## Bulk modulus and lattice parameter c across a set of crystals of the NiAs type

We calculated the bulk modulus and lattice parameter c of 8 crystals of the NiAs type with r2SCAN+rVV10, using VASP. The results are shown in the table below.

| crystal | bulk modulus (GPa) | c (Å) |
|---|---|---|
| ScN | 202.14 | 5.50 |
| InN | 177.21 | 5.64 |
| YN | 159.67 | 5.96 |
| ScS | 107.60 | 6.37 |
| ScSe | 89.61 | 6.59 |
| ScTe | 69.39 | 6.92 |
| SnS | 52.62 | 7.31 |
| PbS | 58.82 | 7.32 |

The lattice parameter c spans a range from 5.50 Å for ScN up to 7.32 Å for PbS. These are the smallest and largest values in the table. As a rule, crystals with a larger lattice parameter c have a lower bulk modulus, though the rule does not hold in every case. One exception is given by PbS and SnS, with values of lattice parameter c of 7.32 Å and 7.31 Å and values of bulk modulus of 58.82 GPa and 52.62 GPa. Here the crystal with the larger lattice parameter c, PbS, has the higher bulk modulus. Consider the series ScS 6.37 Å, ScSe 6.59 Å, ScTe 6.92 Å. Only one element changes here, each time to the next one down the same group, and the lattice parameter c goes up at each step. We can split the table into two groups. The 3 crystals that contain nitrogen have an average lattice parameter c of 5.70 Å, and the other crystals average 6.90 Å.